## Table of minimum direct gaps for crystals that contain germanium

We calculated the minimum direct gaps of 13 crystals that contain germanium with LAK in VASP. The results are collected in the table. Before these calculations, all structures had been relaxed with PBEsol. Only the chemical formula is needed for the mean atomic mass, so it is not a result of the calculations.

```
crystal,mean atomic mass (u),minimum direct gap (eV)
Si3GeO8 (C2),23.74,5.4
Si2GeN4 (Pm),26.40,4.7
GeC (zinc blende),42.32,4.3
Hf2SiGeO8 (Cmm2),48.81,3.7
In2GeSnO7 (Cm),48.45,2.7
K2Hg3Ge2S8 (C2),72.11,2.6
ZrTiGe2O6 (Pmm2),38.03,2.5
HfTiGe2O6 (P4/mmm),46.76,2.2
Rb2GeSe3 (C2/m),80.08,2.1
Ge3Sn3N8 (R-3m),49.01,1.2
CsRb5Au2Ge8 (Pmm2),95.95,1.2
Cd2GePbO6 (R3),60.06,0.7
HfSiGe2 (P3m1),87.96,0.3
```

In general, the minimum direct gap is smaller where the mean atomic mass is higher. Hf2SiGeO8 and ZrTiGe2O6 run against this tendency. The mean atomic mass is 48.81 u for Hf2SiGeO8 and 38.03 u for ZrTiGe2O6, but the minimum direct gap of Hf2SiGeO8, 3.7 eV, is larger than that of ZrTiGe2O6, 2.5 eV. HfTiGe2O6 and K2Hg3Ge2S8 form another exception. Although K2Hg3Ge2S8 has the higher mean atomic mass of the two, at 72.11 u compared with 46.76 u, its minimum direct gap of 2.6 eV is larger than the 2.2 eV of HfTiGe2O6. Hf2SiGeO8 and Ge3Sn3N8 have almost the same mean atomic mass (48.81 u and 49.01 u) but clearly different minimum direct gap (3.7 eV and 1.2 eV). The mean minimum direct gap is 3.5 eV for the 4 crystals that contain silicon and 2.2 eV for all others.